Calculated band gap, ionisation energy and electron affinity for films that contain indium

This table holds band gap, ionisation energy and electron affinity for 16 films that contain indium. The values come from PBEsol calculations run in GPAW 26.7.0. The crystal structures had been relaxed with r2SCAN before these calculations.

```
crystal	crystal structure	film	band gap (eV)	ionisation energy (eV)	electron affinity (eV)
AlIn2Sb2As(010)	Imm2	19.8 Å	0.3	4.6	4.3
In2SbAs(11-20)	R3m	8.9 Å	0.8	4.7	3.9
Al2InBi2As(010)	Cm	4.5 Å	1.3	4.7	3.4
GaIn2SbAs2(100)	Imm2	8.6 Å	1.0	4.8	3.8
Ga3InSb2As2(11-20)	P3m1	8.6 Å	1.1	4.8	3.7
Ga3In2As5(010)	Cm	8.2 Å	1.1	4.9	3.8
InCl(001)	Cmcm	13.4 Å	1.7	5.0	3.3
LiInO2(110)	I4_1/amd	7.7 Å	1.4	5.2	3.9
Ga2InAs2P(100)	Imm2	4.1 Å	1.8	5.3	3.5
GaInAs2(11-20)	P3m1	4.1 Å	1.7	5.3	3.6
GaIn3P4(010)	Cm	8.1 Å	1.6	5.4	3.7
AlGaIn2P4(010)	Cm	10.1 Å	1.1	5.4	4.3
AlInAsP(11-20)	P3m1	8.2 Å	1.7	5.4	3.7
AlGaInP3(010)	Cm	3.9 Å	2.1	5.6	3.6
InTlS2(100)	I4/mcm	11.6 Å	1.0	5.8	4.8
ZnIn2Se4(101)	I-42m	5.1 Å	1.4	6.1	4.7
```

The band gap ranges from 0.3 eV for AlIn2Sb2As(010) up to 2.1 eV for AlGaInP3(010). In most pairs, the crystal with the larger band gap has the smaller electron affinity. Compare ZnIn2Se4(101) with GaIn2SbAs2(100). With 1.4 eV, ZnIn2Se4(101) has a larger band gap than GaIn2SbAs2(100) (1.0 eV), and still its electron affinity of 4.7 eV is larger than that of GaIn2SbAs2(100), which is 3.8 eV. For the 4 crystals that contain antimony, the mean band gap is 0.8 eV. For all other crystals it is 1.5 eV.